Results for crystals that contain germanium: Poisson's ratio, formation energy and density

For 9 crystals that contain germanium, I calculated the Poisson's ratio, formation energy and density with MACE-MPA-0, using MACE 0.3.16. The values are collected below.

| crystal | structure | Poisson's ratio | formation energy (eV/atom) | density (g/cm³) |
|---|---|---|---|---|
| ZnGe3O4 | Cmmm | 0.419 | -0.903 | 5.60 |
| VCo3Ni2SiGe2 | Pm | 0.369 | -0.262 | 8.02 |
| VGeS4 | I4_1md | 0.325 | -0.367 | 3.69 |
| In2SiGeO7 | C2/m | 0.325 | -2.097 | 5.16 |
| Co3RuSi2Ge2 | Cm | 0.322 | -0.335 | 7.52 |
| CoNi2RuGe4 | Pm | 0.312 | -0.271 | 8.39 |
| Mg2ZrGeO6 | R3 | 0.266 | -2.700 | 4.66 |
| RbAlGeO4 | P6_3 | 0.256 | -2.423 | 3.53 |
| ZrFe6SiGe5 | P-6m2 | 0.251 | -0.307 | 7.69 |

The formation energy and the Poisson's ratio vary largely independently of each other in these data. Of the crystals listed, ZnGe3O4 has the highest Poisson's ratio, at 0.419, while ZrFe6SiGe5 has the lowest, at 0.251.